**Mean nearest-neighbour distance and density of crystals that contain titanium**

Using SIESTA with PBE+U, the mean nearest-neighbour distance and density were calculated for 8 crystals that contain titanium. The table below shows what came out. The column with the mean atomic mass is different from the others, because it depends only on the formula and not on any calculation.

```
crystal      structure  mean nearest-neighbour distance (Å)  density (g/cm³)  mean atomic mass (u)
Mg2TiGeO6           R3                                1.943            4.170                  26.5
ZrTi3O8           Cmmm                                1.994            4.380                  30.2
ZrTiO4            Cmmm                                2.021            4.674                  33.8
HfTiO4            Pmmn                                2.010            7.455                  48.4
HfTiO4           I-4m2                                2.014            6.080                  48.4
Ba2ZrTiO6        Fm-3m                                2.209            5.974                  51.0
HfTi2Pb3O9        Cmm2                                2.083            8.470                  69.3
ZrHfTiPb3O9       P3m1                                2.131            8.459                  72.2
```

Comparing any two crystals in the table, the one with the larger mean nearest-neighbour distance will usually have the higher mean atomic mass too. This is a general pattern rather than a rule without exceptions. One exception is given by ZrTiO4 and HfTiO4 (Pmmn), with values of mean nearest-neighbour distance of 2.021 Å and 2.010 Å and values of mean atomic mass of 33.8 u and 48.4 u. Here the crystal with the larger mean nearest-neighbour distance, ZrTiO4, has the lower mean atomic mass. The mean nearest-neighbour distance spans a range from 1.943 Å for Mg2TiGeO6 up to 2.209 Å for Ba2ZrTiO6. These are the smallest and largest values in the table.